Calculated values of ionisation energy and minimum direct gap follow for 8 films that contain silicon. Method: r2SCAN. Program: VASP. Before these calculations, the structures were relaxed with PBEsol.

| crystal | crystal structure | film | ionisation energy (eV) | minimum direct gap (eV) |
|---|---|---|---|---|
| SiO2(001) | P4_12_12 | 7.0 Å | 8.4 | 4.17 |
| HfSiO4(100) | P4/nbm | 7.5 Å | 7.9 | 4.54 |
| Hf3SiO8(010) | Cmmm | 9.9 Å | 7.4 | 2.70 |
| Al2SiGeO7(010) | Cm | 3.9 Å | 6.0 | 1.78 |
| MgSiP2(010) | Pna2_1 | 12.1 Å | 5.9 | 2.03 |
| SiSn(11-20) | P3m1 | 4.2 Å, H-capped | 5.1 | 2.22 |
| Si2Ge3C(010) | Cm | 3.6 Å | 5.1 | 1.38 |
| SiGeSn2(11-20) | R3m | 8.5 Å, H-capped | 4.7 | 1.17 |

In most cases, a larger minimum direct gap goes with a higher ionisation energy. An exception: SiSn(11-20) has a larger minimum direct gap than Al2SiGeO7(010) (2.22 eV, 1.78 eV), but a lower ionisation energy (5.1 eV, 6.0 eV). For crystals that contain oxygen (4 of them), the average ionisation energy is 7.4 eV. For the others it is 5.2 eV.